**Calculated formation energy and mean nearest-neighbour distance of crystals that contain carbon**

For 16 crystals that contain carbon, the formation energy and mean nearest-neighbour distance were calculated with PBE, using VASP 6.6.1, and are listed below. The column of mean atomic mass is derived from the formula alone.

| crystal | formation energy (eV/atom) | mean nearest-neighbour distance (Å) | mean atomic mass (u) |
|---|---|---|---|
| Ta4NbWC6 (P3m1) | -0.50 | 2.223 | 89 |
| Hf2Ta3NbC6 (Cm) | -0.77 | 2.240 | 89 |
| Ta2NbCN2 (Ima2) | -0.91 | 2.102 | 82 |
| HfVC (Pnma) | -0.47 | 2.107 | 80 |
| Nb3WMo2C3 (P3m1) | -0.35 | 2.153 | 77 |
| TaNb2C3 (C2/m) | -0.63 | 2.233 | 67 |
| MgTiOs2C4 (P4mm) | 0.45 | 1.751 | 63 |
| CdNi3C (Pm-3m) | -0.01 | 2.093 | 60 |
| TiTaNb2C4 (P2/m) | -0.73 | 2.214 | 58 |
| Si3Ge2Sn3C4 (P3m1) | 0.44 | 2.151 | 53 |
| Zr2TiC3 (Immm) | -0.85 | 2.271 | 44 |
| Zn4C3 (R-3m) | 1.14 | 2.048 | 43 |
| Co2CS (Pmn2_1) | 0.11 | 1.964 | 40 |
| Ti8Al2C3N3 (P3m1) | -1.16 | 2.200 | 32 |
| TiSi4C5 (R3m) | -0.20 | 1.911 | 22 |
| CaC2 (Cmcm) | -0.07 | 1.809 | 21 |

Crystals with a larger mean nearest-neighbour distance tend to have a lower formation energy. Ta4NbWC6 and Ta2NbCN2 depart from this tendency. The mean nearest-neighbour distance of Ta4NbWC6 is larger (2.223 Å against 2.102 Å), but its formation energy is higher (-0.50 eV/atom against -0.91 eV/atom). In the table, the mean nearest-neighbour distance of Zr2TiC3 (2.271 Å) is the largest, and that of MgTiOs2C4 (1.751 Å) the smallest.